**Reading a table of lattice parameter a, effective electron mass and lattice parameter b for crystals of space group C222 that contain oxygen**

We calculated the lattice parameter a, effective electron mass and lattice parameter b of 7 crystals of space group C222 that contain oxygen with PBEsol, running the calculations in SIESTA. The table gathers the results.

\begin{tabular}{lrrr}
\hline
crystal & a (Å) & electron mass (mₑ) & b (Å) \\
\hline
Si2CO6 & 4.86 & 0.6 & 8.1643 \\
Si2GeO6 & 5.15 & 1.6 & 8.9915 \\
HfSi2O6 & 5.20 & 0.5 & 9.8036 \\
ZrSi2O6 & 5.21 & 0.6 & 9.8690 \\
Si2SnO6 & 5.26 & 1.6 & 9.3807 \\
Zr3GeO8 & 5.55 & 1.6 & 10.4480 \\
Hf2GeO6 & 5.98 & 0.6 & 10.0685 \\
\hline
\end{tabular}

Scanning the lattice parameter a column, you will find the largest value for Hf2GeO6, at 5.98 Å, and the smallest for Si2CO6, at 4.86 Å. A crystal with a larger lattice parameter b will, more often than not, also have a larger lattice parameter a. HfSi2O6 and Si2SnO6 run against this tendency. HfSi2O6 has the larger lattice parameter b of the two (9.8036 Å and 9.3807 Å), while its lattice parameter a is smaller (5.20 Å and 5.26 Å). Averaged over the 3 crystals that contain germanium, the lattice parameter a is 5.56 Å, compared with 5.13 Å for the remaining crystals.